**Computed formation energy and mean nearest-neighbour distance for a set of crystals of four elements**

The table below gives the formation energy and mean nearest-neighbour distance of 17 crystals of four elements, as calculated with PET-OMAD-S in UPET 0.3.1. The values of mean atomic mass are taken from the formula of each crystal and were not calculated.

```
crystal      structure  formation energy (eV/atom)  mean nearest-neighbour distance (Å)  mean atomic mass (u)
AlBSbP             R3m                     −0.0886                               2.1400                 47.63
Ga2In4As3P3         Cm                     −0.2302                               2.4865                 76.37
InAgTeSe            P1                     −0.2402                               2.7798                107.32
LiInCuAu         F-43m                     −0.2826                               2.7010                 95.57
Zn2CdHgTe4        P3m1                     −0.3085                               2.6986                119.27
SrBiAsS6          P312                     −0.3198                               2.4634                 62.65
Al4SbAsP2         Pmm2                     −0.3867                               2.4318                 45.82
SnPb4Te2S3        I4mm                     −0.4289                               2.9099                129.89
La3Ga2TlPb3         P3                     −0.4861                               2.9810                153.57
NbRe2WP4          Pmm2                     −0.5239                               2.4388                 96.63
Zn6TeSe3S2          C2                     −0.6620                               2.3793                 68.41
Y2Al2SiGe         C2/m                     −0.7004                               2.7355                 55.42
TaWMoP3          P-6m2                     −0.7499                               2.4575                 92.28
CaYCu3S4         P-43m                     −0.8508                               2.4827                 49.76
TaNbPb2S4        P-6m2                     −0.9680                               2.5641                102.06
Mg4Te2SeS       I4/mmm                     −1.0528                               2.6586                 57.93
Zr2Ti2CN3          R3m                     −1.6874                               2.1777                 41.53
```

The mean nearest-neighbour distance ranges from 2.1400 Å for AlBSbP to 2.9810 Å for La3Ga2TlPb3. The mean nearest-neighbour distance generally increases with the mean atomic mass. Where the mean atomic mass is higher, the mean nearest-neighbour distance is for the most part larger too.

Compare NbRe2WP4 and Y2Al2SiGe: the mean atomic mass is higher for NbRe2WP4 (96.63 u against 55.42 u), whereas the mean nearest-neighbour distance of NbRe2WP4 is smaller (2.4388 Å against 2.7355 Å). This does not follow the tendency. A further exception is found in Zn6TeSe3S2 and CaYCu3S4: Zn6TeSe3S2 has the higher mean atomic mass (68.41 u against 49.76 u), yet its mean nearest-neighbour distance (2.3793 Å) is smaller than that of CaYCu3S4 (2.4827 Å).